Volume per atom and density of crystals of three elements

This table brings together 10 crystals of three elements and their volume per atom and density. The numbers come from PBEsol calculations run in VASP. Unlike the other columns, the mean atomic mass needs no calculation: it comes straight from the formula.

| crystal | volume per atom (Å³) | mean atomic mass (u) | density (g/cm³) |
|---|---|---|---|
| Sc4Al3N7 (Immm) | 10.008 | 25.6 | 4.25 |
| Ni3PtSi4 (Cmc2_1) | 12.644 | 60.4 | 7.94 |
| Al3CoCu (I4mm) | 12.914 | 40.7 | 5.23 |
| ScVNi2 (P4/mmm) | 13.563 | 53.3 | 6.53 |
| TaNiSi2 (Pmm2) | 13.641 | 74.0 | 9.00 |
| TaNbO5 (C2/m) | 13.777 | 50.6 | 6.09 |
| ScV4N5 (P4/mmm) | 15.039 | 31.9 | 3.52 |
| AgPd2Ge (Heusler) | 15.051 | 98.3 | 10.85 |
| CsBiO3 (cubic perovskite) | 16.302 | 78.0 | 7.94 |
| InCu2Sn (P4/mmm) | 17.539 | 90.2 | 8.54 |

On the whole, crystals with a higher mean atomic mass also have a larger volume per atom, though not every pair follows this. Ni3PtSi4 goes against this: its mean atomic mass is higher than that of ScV4N5 (60.4 u against 31.9 u), yet its volume per atom is smaller (12.644 Å³ against 15.039 Å³).